Thallium vacancies in crystals that contain thallium, computed maximum shift of a host atom and defect formation energy

The table lists maximum shift of a host atom and defect formation energy for 9 thallium vacancies in crystals that contain thallium, calculated with PET-OMat-S in UPET.

```
crystal     crystal structure                                                      defect  max. shift of a host atom (Å)  defect formation energy (eV)
TlBr                rock salt                                Tl vacancy, cell of 31 atoms                          0.102                          −0.4
TlI                 rock salt                                Tl vacancy, cell of 31 atoms                          0.154                          −0.2
Mg17Al6Tl6                 C2  Tl vacancy (next to 1 Al, 9 Mg and 2 Tl), cell of 28 atoms                          0.834                           0.1
TlNi2S2                I4/mmm                                Tl vacancy, cell of 24 atoms                          0.193                           0.2
Na6TlBi                  R-3m                                Tl vacancy, cell of 31 atoms                          0.183                           0.5
LaTlHg2               Heusler                                Tl vacancy, cell of 31 atoms                          0.169                           0.6
AlTlAsP                  P3m1                                Tl vacancy, cell of 35 atoms                          0.738                           0.8
Tl5Te3                 I4/mcm                  Tl vacancy (6-fold site), cell of 31 atoms                          0.369                           1.2
Ti6AlTlN2               Fm-3m                                Tl vacancy, cell of 39 atoms                          0.069                           1.8
```

Within these crystals, maximum shift of a host atom says little about defect formation energy. Averaged over the 3 crystals that contain aluminium, maximum shift of a host atom is 0.547 Å. Over the remaining crystals it is 0.195 Å.

All defects are neutral. Their energies refer to atoms exchanged with the pure elements.